## Calculated refractive index, Grüneisen parameter, shear modulus and static permittivity for crystals that contain nitrogen

For 6 crystals that contain nitrogen, the refractive index, Grüneisen parameter, shear modulus and static permittivity were calculated with PBE using VASP, and the results are collected in the table below.

\begin{tabular}{lrrrr}
\hline
crystal & long-wavelength refractive index & Grüneisen parameter at 300 K & shear modulus (GPa) & static relative permittivity \\
\hline
AlBN2 (P-4m2) & 2.20 & 1.1 & 177.52 & 10.61 \\
Al3BN4 (P-43m) & 2.20 & 1.0 & 145.52 & 10.04 \\
AlB3N4 (P-43m) & 2.17 & 1.0 & 238.81 & 8.82 \\
AlN (zinc blende) & 2.15 & 0.8 & 120.70 & 8.60 \\
BN (zinc blende) & 2.15 & 0.9 & 383.21 & 6.96 \\
BN (wurtzite) & 2.15 & 0.9 & 383.14 & 6.88 \\
\hline
\end{tabular}

Of the crystals listed, AlBN2 has the largest Grüneisen parameter, at 1.1, and AlN the smallest Grüneisen parameter, at 0.8. Crystals with a larger Grüneisen parameter tend, on the whole, to have a higher refractive index as well.